Consider 19 point defects in crystals that contain sulfur. For each of them, change in volume per atom, density of states near the Fermi level and distance to the site's neighbours were calculated with PBE+D3(BJ), using the unnamed plane-wave code, and the results are collected in the table.

| crystal | crystal structure | defect | change in volume (%) | DOS within 0.4 eV of the Fermi level (states/eV per atom) | mean distance to neighbours (Å) |
|---|---|---|---|---|---|
| TaS3 | P2_1/m | P-doped, cell of 48 atoms | −0.74 | 0.12 | 2.48 |
| Ge5Se3S7 | P3m1 | 3.57% Cl | 0.69 | 0.20 | 2.62 |
| GeSeS | P-3m1 | 7.14% In | 1.02 | 0.24 | 2.69 |
| Pt2TeSe2S | Pm | 25% As | −1.99 | 0.27 | 2.54 |
| TiPdMoS6 | Cm | As-doped, cell of 27 atoms | −0.04 | 0.28 | 2.70 |
| Pt4TeSe6S | P3m1 | Bi-doped, cell of 48 atoms | 1.33 | 0.29 | 2.73 |
| Ta2WMoS8 | Cm | Cl-doped, cell of 24 atoms | 0.00 | 0.34 | 2.50 |
| LiTi3S6 | P-3m1 | Zr-doped, cell of 40 atoms | 1.47 | 0.35 | 2.52 |
| TaMoSeS3 | P3m1 | P-doped, cell of 24 atoms | −0.26 | 0.37 | 2.46 |
| VMoS4 | P-3m1 | 4.17% Br | −0.02 | 0.39 | 2.60 |
| ReMo3S8 | Pmm2 | Bi-doped, cell of 24 atoms | 5.27 | 0.41 | 2.62 |
| Nb2W2Se3S5 | P3m1 | 12.5% V | −0.08 | 0.44 | 2.43 |
| TiReMo2S8 | Pmm2 | Se-doped, cell of 24 atoms | 1.25 | 0.45 | 2.53 |
| NbSbS4 | P-6m2 | W-doped, cell of 24 atoms | −0.25 | 0.48 | 2.44 |
| TiNbW2Se4S4 | P-6m2 | 6.25% Sb | −0.27 | 0.48 | 2.80 |
| Cu2TeS | P4mm | 12.5% Sb | 1.90 | 0.50 | 2.67 |
| NbSeS | Pm | 25% Bi | 8.79 | 0.50 | 2.80 |
| TaS2 | P6_3/mmc | 6.25% Cl | 0.73 | 0.53 | 2.57 |
| TaNb3Se4S4 | P3m1 | 25% N | −4.13 | 0.56 | 2.08 |

At the top of the range stands TaNb3Se4S4 with 25% N, with a density of states near the Fermi level of 0.56 states/eV per atom. At the bottom stands P-doped TaS3, with 0.12 states/eV per atom. Comparing change in volume per atom with density of states near the Fermi level row by row, no consistent pattern appears. Splitting the table helps. For the 5 crystals that contain niobium, the mean density of states near the Fermi level is 0.49 states/eV per atom, and for the remaining ones it is 0.34 states/eV per atom.